# Crystals that contain aluminium: band gap and effective electron mass

For 9 crystals that contain aluminium, the band gap and effective electron mass were calculated with AM05, using SIESTA, and are collected in the table that follows. It should be mentioned that the crystal structures had been relaxed with PBEsol before these values were calculated. It should be kept in mind that the mean atomic mass follows from the formula alone and is not a computed result. With AM05, calculated band gaps generally come out smaller than measured ones.

```
crystal	band gap (eV)	electron mass (mₑ)	mean atomic mass (u)
ScAl6GaN8 (F-43m)	3.3	0.511	24.29
MgAlGaO4 (Imma)	3.9	0.323	26.43
ScAl2GaN4 (R-3m)	1.2	0.448	28.08
AlGaO3 (C2/m)	3.2	0.312	28.94
YScAl2N4 (Pmmm)	0.6	0.207	30.48
YAl2GaN4 (Cm)	2.2	0.243	33.58
Al2Ga3InN6 (P31m)	2.2	0.206	38.50
LuAlGa2O6 (R3)	3.1	0.318	43.74
Al2GaIn3N6 (P31m)	0.9	0.131	46.02
```

The effective electron mass ranges from 0.131 mₑ for Al2GaIn3N6 to 0.511 mₑ for ScAl6GaN8. A higher mean atomic mass is generally accompanied by a smaller effective electron mass in this table. One exception is LuAlGa2O6. Its mean atomic mass of 43.74 u exceeds the 30.48 u of YScAl2N4, while its effective electron mass, at 0.318 mₑ, is larger than that of YScAl2N4, at 0.207 mₑ. The mean effective electron mass is 0.389 mₑ among the 3 crystals that contain scandium and 0.256 mₑ among the rest.